**Table of minimum direct gap and effective electron mass for crystals of space group R3m**

This table holds calculated minimum direct gap and effective electron mass for 14 crystals of space group R3m. The calculations used PBE and were run in SIESTA. The geometries come from a prior relaxation carried out with PBEsol. Unlike the other columns, the mean atomic mass follows from the formula alone and needs no calculation.

```
crystal     minimum direct gap (eV)  electron mass (mₑ)  mean atomic mass (u)
Ca3SbPO8                      3.160               0.449                    31
GaAlN2                        2.807               0.221                    31
MgBe3Se2S2                    2.770               0.368                    34
Al6GaP7                       2.279               0.334                    32
MgCdSeS                       1.873               0.167                    62
MgCd3S4                       1.618               0.167                    61
Y2AlInN4                      1.348               0.359                    47
Zn3PbS4                       1.243               0.657                    66
Y2GaInN4                      1.242               0.321                    52
Ga4InAs2P3                    0.926               0.102                    64
Zn3Hg2SeS4                    0.762               0.098                    80
SrZrO2                        0.721               1.077                    53
Cd5Te4Se                      0.586               0.067                   115
Hg3PbS4                       0.528               0.126                   117
```

The largest minimum direct gap in the table belongs to Ca3SbPO8 (3.160 eV), the smallest to Hg3PbS4 (0.528 eV). Where the mean atomic mass is higher, the minimum direct gap is mostly smaller. The tendency does not hold for Zn3PbS4 and SrZrO2. With 66 u against 53 u, Zn3PbS4 has the higher mean atomic mass, but its minimum direct gap, 1.243 eV, is larger than that of SrZrO2, 0.721 eV.